# Computed maximum zone-centre phonon frequency without LO shift and elastic constant C11 in crystals of space group I4/mmm

I ran SevenNet-l3i5 calculations in SevenNet 0.13.0 for 13 crystals of space group I4/mmm. The table gives the resulting maximum zone-centre phonon frequency without LO shift and elastic constant C11 for each of them.

| crystal | max. phonon at Γ, no LO shift (cm⁻¹) | C11 (GPa) |
|---|---|---|
| BaYAs | 165.8 | 79 |
| Ag3W | 174.8 | 184 |
| Cs2RbF3 | 190.4 | 35 |
| Fe2Ni | 233.2 | 261 |
| NbGe2 | 233.9 | 232 |
| Co4NiGe10 | 260.6 | 148 |
| Nb2Se5 | 272.6 | 53 |
| Ca5Te4O | 442.5 | 61 |
| Zr5CN4 | 518.2 | 405 |
| LaCo2C2 | 523.6 | 279 |
| Ce2AuO4 | 532.4 | 327 |
| Zr3C2N | 570.6 | 416 |
| Sc4AlN5 | 733.5 | 400 |

No crystal in the table has a maximum zone-centre phonon frequency without LO shift above that of Sc4AlN5 (733.5 cm⁻¹) or below that of BaYAs (165.8 cm⁻¹). Crystals with a higher maximum zone-centre phonon frequency without LO shift mostly have a higher elastic constant C11 as well. There are exceptions, such as Nb2Se5 and Ag3W: Nb2Se5 has the higher maximum zone-centre phonon frequency without LO shift (272.6 cm⁻¹ against 174.8 cm⁻¹), yet its elastic constant C11 is lower (53 GPa against 184 GPa). Ca5Te4O and Fe2Ni do not follow the tendency either: Ca5Te4O has the higher maximum zone-centre phonon frequency without LO shift (442.5 cm⁻¹ against 233.2 cm⁻¹), yet its elastic constant C11 is lower (61 GPa against 261 GPa). Averaged over the 3 crystals that contain nitrogen, the maximum zone-centre phonon frequency without LO shift is 607.4 cm⁻¹, against 303.0 cm⁻¹ for the rest.